Ionisation energy, minimum direct gap and electron affinity in single layers

The following table contains the ionisation energy, minimum direct gap and electron affinity of 10 single layers. None of the values are measured. They were obtained from calculations with PBE0@PBE in GPAW 26.7.0. Structural relaxation was done separately, with PBEsol, before the properties were calculated.

```
crystal    ionisation energy (eV)  minimum direct gap (eV)  electron affinity (eV)
HgCl2                       8.879                    4.618                    4.26
CaHBr                       7.745                    6.249                    1.51
MoO2                        7.299                    3.248                    4.90
Pb3SO6                      7.074                    4.547                    2.63
Al4Te2SeS                   6.430                    2.580                    3.36
NbSeSBr2                    5.936                    3.075                    2.88
Sr3SO6                      5.784                    4.812                    0.97
Sb2Se3                      5.705                    1.929                    3.85
SnSe                        5.463                    2.171                    3.29
PbS                         5.036                    2.734                    2.30
```

As a rule, though not without exceptions, the crystals whose ionisation energy is higher are also those whose minimum direct gap is larger. The comparison of MoO2 with Sr3SO6 runs against this pattern. Although MoO2 has a higher ionisation energy (7.299 eV versus 5.784 eV), its minimum direct gap of 3.248 eV is smaller than that of Sr3SO6 (4.812 eV). Sb2Se3 and PbS also do not follow the tendency. Of the two, Sb2Se3 has the higher ionisation energy, 5.705 eV against 5.036 eV. Its minimum direct gap, however, is smaller, at 1.929 eV against 2.734 eV for PbS. The ionisation energy ranges from 5.036 eV for PbS to 8.879 eV for HgCl2. The mean ionisation energy is 5.883 eV among the 4 crystals that contain selenium and 6.970 eV among those that do not. Little separates Sr3SO6 and Sb2Se3 in ionisation energy (5.784 eV and 5.705 eV), but their minimum direct gap clearly differs, at 4.812 eV and 1.929 eV respectively.